The table reports formation energy and minimum direct gap for 11 crystals of three elements. These values were not measured but calculated, with r2SCAN+D3(BJ)-ATM in the unnamed plane-wave code.

```
crystal,formation energy (eV/atom),minimum direct gap (eV)
ZrSiO4 (F-43m),-3.18,5.448
ZrSiO4 (P2/c),-3.11,4.393
TaNbO5 (P1),-2.93,3.233
Si3SnO8 (Immm),-2.55,4.632
LaLuS3 (Pnma),-2.54,2.611
LaBiO4 (C2/c),-2.19,1.522
NbBr2O (C2),-1.91,1.273
Cd4SeS3 (P3m1),-0.82,1.248
RuPSe (P2_1/c),-0.57,0.985
Ga2TeSe (R3m),-0.52,0.923
Te2H16C11 (P-1),-0.04,0.887
```

- In most cases, the formation energy is lower where the minimum direct gap is larger.
- The tendency does not hold for Si3SnO8 and ZrSiO4 (P2/c). With a minimum direct gap of 4.632 eV, Si3SnO8 exceeds ZrSiO4 (P2/c) (4.393 eV), but its formation energy, −2.55 eV/atom, is higher than that of ZrSiO4 (P2/c), −3.11 eV/atom.
- Values of the formation energy range from −3.18 eV/atom for ZrSiO4 (F-43m) to −0.04 eV/atom for Te2H16C11.
- For the remaining crystals the mean formation energy is −0.90 eV/atom, whereas for the 6 crystals that contain oxygen it is −2.65 eV/atom.